## Crystals of space group R-3m that contain tellurium: elastic constant C44, elastic constant C12, shear modulus and elastic constant C33

Below you will find 10 crystals of space group R-3m that contain tellurium. Their elastic constant C44, elastic constant C12, shear modulus and elastic constant C33 were computed with MACE-MPA-0 in MACE.

| crystal | C44 (GPa) | C12 (GPa) | shear modulus (GPa) | C33 (GPa) |
|---|---|---|---|---|
| CsTe2Se6 | 2.22 | 12.0 | 4 | 45 |
| ZnPbTe2 | 18.28 | 43.7 | 10 | 73 |
| HfSn3Te8 | 10.68 | 15.8 | 11 | 38 |
| GeSb2Te2Se2 | 10.43 | 30.6 | 11 | 56 |
| LaTlTe2 | 15.77 | 17.2 | 15 | 43 |
| KLuTe2 | 16.28 | 14.8 | 16 | 46 |
| Ga2TeS | 26.69 | 52.1 | 22 | 85 |
| Mg4CdTe4Se | 20.48 | 29.0 | 22 | 79 |
| ZnCoTe2 | 23.32 | 40.0 | 25 | 80 |
| Mg5TeS4 | 39.39 | 40.6 | 38 | 127 |

On the whole, a higher shear modulus goes with a higher elastic constant C44 in this table. Expect some exceptions. The tendency does not hold for LaTlTe2 and ZnPbTe2. The shear modulus of LaTlTe2 is 15 GPa and that of ZnPbTe2 is 10 GPa, but the elastic constant C44 of LaTlTe2 (15.77 GPa) is lower than that of ZnPbTe2 (18.28 GPa). Mg5TeS4 comes out on top in shear modulus, at 38 GPa, while CsTe2Se6 sits at the bottom with 4 GPa.